# Crystals of three elements: band gap and refractive index

We calculated the band gap and refractive index of 7 crystals of three elements with PBE+U, using the unnamed plane-wave code, and collected the results in the table. The structures used here come from an earlier relaxation with PBEsol, a different method. You can get the mean atomic mass from the formula alone, without any calculation of the crystal.

| crystal | mean atomic mass (u) | band gap (eV) | long-wavelength refractive index |
|---|---|---|---|
| TiGeO3 (P4mm) | 33.7 | 1.763 | 2.4 |
| PbTiO3 (P4mm) | 60.6 | 2.316 | 2.6 |
| BaTiO3 (P4mm) | 46.6 | 2.346 | 2.4 |
| SrTiO3 (P4mm) | 36.7 | 2.397 | 2.4 |
| CaTiO3 (P4mm) | 27.2 | 2.786 | 2.3 |
| HfTi3O8 (Amm2) | 37.5 | 3.198 | 2.4 |
| Zr3HfO8 (Amm2) | 48.3 | 4.149 | 2.3 |

Where the refractive index is higher, the band gap is usually smaller. TiGeO3 and PbTiO3 break the rule: PbTiO3 has a higher refractive index (2.6 against 2.4) and still a larger band gap (2.316 eV against 1.763 eV).